## Band gaps for a set of crystals of two elements

The table below lists the band gaps of 7 crystals of two elements, as calculated with HSE06 in the unnamed code. The geometries were not optimized anew: they had been relaxed beforehand with rVV10. The mean atomic mass requires no calculation of the kind described above, since it is fixed by the formula.

| crystal | mean atomic mass (u) | band gap (eV) |
|---|---|---|
| WS2 (P6_3mc) | 82.7 | 0.0 |
| MoS2 (P6_3mc) | 53.4 | 0.0 |
| GeTe (R-3m) | 100.1 | 0.0 |
| GeTe (rock salt) | 100.1 | 0.7 |
| GeTe (R3m) | 100.1 | 0.9 |
| GeTe (Pnma) | 100.1 | 1.0 |
| SnS2 (P6_3mc) | 60.9 | 1.8 |

For these crystals, knowing the band gap tells us little about the mean atomic mass.